For a first look at crystals of four elements, the table shows the densities of states near the Fermi level of 13 of them, as calculated with LDA in VASP. Keep in mind that the structures were first relaxed with PBE+D3(BJ), and only then were the values calculated with another method. You do not need a calculation for the mean atomic mass: it comes straight from the formula.

```
crystal	structure	DOS within 0.2 eV of the Fermi level (states/eV per atom)	mean atomic mass (u)
LiGaSeS	P3m1	0.20	46.92
ZnCuAsBr	R3m	0.25	70.94
TaMo2Se3S3	P3m1	0.27	78.44
Y2C2IBr	Cm	0.28	68.11
NbMo2Se3S3	P3m1	0.29	68.66
VMo2Se3S3	P3m1	0.34	63.99
VSnSe3S	P3m1	0.39	73.10
TaPtAs2I2	Pm	0.41	129.95
TaWTeS3	P3m1	0.43	98.09
NbWTe2S2	P3m1	0.65	99.34
TiReSeS3	P3m1	0.65	68.20
TaReTe2S2	P3m1	0.86	114.41
VBi2SbI2	P-6m2	0.98	140.74
```

As a general tendency, the density of states near the Fermi level is higher where the mean atomic mass is higher. The trend is not followed by ZnCuAsBr and VMo2Se3S3. The mean atomic mass of ZnCuAsBr is higher (70.94 u, against 63.99 u for VMo2Se3S3), while the density of states near the Fermi level of ZnCuAsBr, at 0.25 states/eV per atom, is lower than the 0.34 states/eV per atom of VMo2Se3S3. Averaged over the 3 crystals that contain tellurium, the density of states near the Fermi level is 0.65 states/eV per atom. Over all the others, it is 0.41 states/eV per atom.